**Crystals that contain oxygen: minimum direct gap and longitudinal speed of sound**

Calculations with PBEsol, run in the unnamed code, provide the minimum direct gap and longitudinal speed of sound of the 11 crystals that contain oxygen in the table below.

| crystal | structure | minimum direct gap (eV) | longitudinal speed of sound (km/s) |
|---|---|---|---|
| Ti2AlCuO6 | R3 | 1.06 | 8.098 |
| LiAlO2 | P4_12_12 | 4.63 | 7.867 |
| NaCoO2 | R-3m | 0.93 | 7.347 |
| Mg2ZnCdO4 | P4/mmm | 2.27 | 6.822 |
| KLaSn2O6 | P4/mmm | 2.05 | 6.572 |
| Y2O3 | P-3m1 | 4.55 | 6.230 |
| Lu2Sn2O7 | Fd-3m | 2.71 | 6.077 |
| KLaHfO4 | P4/nmm | 3.51 | 4.877 |
| TaNbBi2O8 | P2 | 2.39 | 4.876 |
| CaTeO4 | Cmcm | 2.51 | 4.257 |
| RbLaSeO | Pmm2 | 1.09 | 3.169 |

The longitudinal speed of sound ranges from 3.169 km/s for RbLaSeO to 8.098 km/s for Ti2AlCuO6. The data give no clear link between the longitudinal speed of sound and the minimum direct gap.